### Computed mean nearest-neighbour distance and Fermi velocity for a set of crystals that contain titanium

We compute the mean nearest-neighbour distance and Fermi velocity of 7 crystals that contain titanium with HSE06, using VASP, and collect the results in the table below.

```
crystal	structure	mean nearest-neighbour distance (Å)	mean Fermi velocity (×10⁵ m/s)
TiAl3	Cu3Au type	2.7962	6.40
TiPt	CsCl type	2.7340	5.42
TiAl3	I4/mmm	2.6987	7.14
TiSi	CsCl type	2.6717	3.42
TiSi2	I4/mmm	2.6074	7.01
TiP	rock salt	2.4699	7.39
TiNbN2	P4/mmm	2.1473	11.11
```

The mean nearest-neighbour distance and the Fermi velocity run in opposite directions: where the mean nearest-neighbour distance is larger, the Fermi velocity is usually lower. The trend does not hold for TiAl3 (Cu3Au type) and TiSi. Although the mean nearest-neighbour distance of TiAl3 (Cu3Au type) is larger (2.7962 Å against 2.6717 Å), its Fermi velocity is higher (6.40 ×10⁵ m/s against 3.42 ×10⁵ m/s). The largest mean nearest-neighbour distance belongs to TiAl3 (Cu3Au type) (2.7962 Å) and the smallest mean nearest-neighbour distance to TiNbN2 (2.1473 Å).